The numbers in this table are calculated, not measured: Debye temperature and volume per atom for 8 crystals that contain chlorine, from PBE runs in the unnamed plane-wave code.

| crystal | structure | elastic Debye temperature (K) | volume per atom (Å³) |
|---|---|---|---|
| Cs2TiCl6 | Fm-3m | 124.69 | 33.066 |
| Cs2WCl6 | Fm-3m | 109.47 | 32.797 |
| CsNiCl3 | P6_3/mmc | 149.98 | 28.233 |
| NaCl | rock salt | 302.50 | 23.099 |
| Pb2BrClF2 | P4mm | 167.49 | 22.442 |
| SrClF | P4/nmm | 294.90 | 20.412 |
| LaClO | P4/nmm | 302.45 | 19.908 |
| NaLiH4Cl2O2 | Cmcm | 361.95 | 13.140 |

There is a general tendency for a higher Debye temperature to come with a smaller volume per atom. Compare NaCl with SrClF: Debye temperature is 302.50 K and 294.90 K, volume per atom is 23.099 Å³ and 20.412 Å³. So NaCl has the higher Debye temperature but the larger volume per atom. NaLiH4Cl2O2 comes out with the highest Debye temperature, 361.95 K. The lowest Debye temperature belongs to Cs2WCl6, at 109.47 K. With PBE, volumes tend to be a little larger than measured, so densities end up a little too low.